For 10 point defects in crystals that contain sulfur, we calculated change in volume per atom and distance to the site's neighbours with PET-OMat-S as implemented in UPET 0.3.1, and the results are collected below.

```
crystal	crystal structure	defect	change in volume (%)	mean distance to neighbours (Å)
MnZnS2	P3m1	Sn-doped, cell of 36 atoms	1.953	2.7064
CuInS2	I-42d	Ag-doped, cell of 32 atoms	1.828	2.5304
BaAl2Se2S2	Cccm	25% As	0.123	2.4758
MgCdTeS	P3m1	11.1% Ag, +1% biaxial strain in the (0001) plane	-0.296	2.7104
CdHgTeS	Pmm2	12.5% Au, +2% biaxial strain in the (001) plane	-0.639	2.6874
Hf2SN2	P-3m1	16.7% C	1.296	2.1549
ZnS	zinc blende	12.5% Co	-1.124	2.3044
In2CS	R3m	25% Hg	1.917	2.2620
BaS	rock salt	As-doped, cell of 32 atoms	1.042	3.2631
Mg2Zn2SeS3	Cm	12.5% Ga, +1.6% biaxial strain in the (10-10) plane	0.689	2.4269
```

Looking at the distance to the site's neighbours, As-doped BaS sits at the top with 3.2631 Å, while Hf2SN2 with 16.7% C is at the bottom with 2.1549 Å. There is no obvious pattern linking the change in volume per atom to the distance to the site's neighbours in these results.